The band gap, ionisation energy and electron affinity of films with (10-10) faces

Using r2SCAN in the unnamed code, we calculated the band gap, ionisation energy and electron affinity of 12 films with (10-10) faces, and the results are collected in the table below.

\begin{tabular}{lrrrrr}
\hline
crystal & crystal structure & film & band gap (eV) & ionisation energy (eV) & electron affinity (eV) \\
\hline
SiO2(10-10) & P3\_121 & 15.9 Å & 3.3 & 7.64 & 4.30 \\
MgCd5SeS5(10-10) & P31m & 12.4 Å & 2.3 & 6.37 & 4.10 \\
CdO(10-10) & wurtzite & 6.3 Å & 0.9 & 6.06 & 5.16 \\
AlP(10-10) & wurtzite & 6.7 Å & 2.2 & 5.99 & 3.80 \\
CdSe(10-10) & wurtzite & 11.4 Å & 1.6 & 5.96 & 4.39 \\
MgTe(10-10) & NiAs type & 18.1 Å & 1.6 & 5.94 & 4.30 \\
CdTe(10-10) & wurtzite & 12.1 Å & 1.7 & 5.54 & 3.87 \\
SiC(10-10) & P6\_3mc & 5.3 Å, H-capped & 3.6 & 5.30 & 1.72 \\
AlCuO2(10-10) & P6\_3/mmc & 12.3 Å & 1.7 & 4.82 & 3.08 \\
Ge(10-10) & P6\_3/mmc & 13.9 Å, H-capped & 0.8 & 4.39 & 3.55 \\
Mg3N2(10-10) & P6\_3/mmc & 9.0 Å & 0.6 & 3.39 & 2.76 \\
AcN(10-10) & wurtzite & 7.3 Å & 0.4 & 1.99 & 1.59 \\
\hline
\end{tabular}

On the whole, crystals with a higher ionisation energy also have a larger electron affinity, though the rule is not strict. One pair that breaks the pattern is MgCd5SeS5(10-10) and CdSe(10-10). Although MgCd5SeS5(10-10) has a higher ionisation energy (6.37 eV, compared with 5.96 eV for CdSe(10-10)), its electron affinity is smaller (4.10 eV, compared with 4.39 eV).